### A table of electron affinity and ionisation energy for films that contain calcium

Using PBE in SIESTA 5.4.2, we obtained the electron affinity and ionisation energy of 14 films that contain calcium. The table shows them. We used structures relaxed with PBEsol.

```
crystal          crystal structure    film  electron affinity (eV)  ionisation energy (eV)
Ca3AsN(001)                   Pnma  10.0 Å                    0.50                   1.256
Ca2Sb(100)                  I4/mmm   4.7 Å                    1.22                   1.650
CaMgSi(010)                   Pnma   4.4 Å                    1.85                   1.949
SrCaSi(010)                   Pnma   9.8 Å                    1.40                   2.005
Sr2Ca2SiGe(100)             Pmn2_1   7.4 Å                    2.05                   2.132
Ca2NCl(11-20)                 R-3m   9.0 Å                    0.93                   2.222
Ca3BN3(110)                 P4/mmm  12.5 Å                    1.40                   2.265
CaMgO2(10-10)                 R-3m   4.6 Å                    1.14                   3.051
Ca4Sb2Se(11-20)              P-6m2  12.4 Å                    2.14                   3.226
CaMg2Sb2(0001)               P-3m1  14.9 Å                    2.36                   3.621
Ca3CdO4(110)                P4/mmm   4.8 Å                    1.61                   3.709
CaAl2Si2(11-20)              P-3m1   4.1 Å                    3.40                   4.111
SrCaTi2O6(100)               I-42m   8.1 Å                    3.49                   5.974
CaMoO4(001)                 I4_1/a  11.3 Å                    3.95                   7.163
```

The highest ionisation energy in the table belongs to CaMoO4(001) (7.163 eV). The lowest ionisation energy belongs to Ca3AsN(001) (1.256 eV). The electron affinity largely follows the ionisation energy. Crystals with a higher ionisation energy mostly show a larger electron affinity. An exception is CaMgO2(10-10). Its ionisation energy of 3.051 eV is higher than the 1.949 eV of CaMgSi(010). Its electron affinity of 1.14 eV is smaller than the 1.85 eV of CaMgSi(010). The 4 crystals that contain oxygen have a mean ionisation energy of 4.974 eV. The others have a mean of 2.444 eV.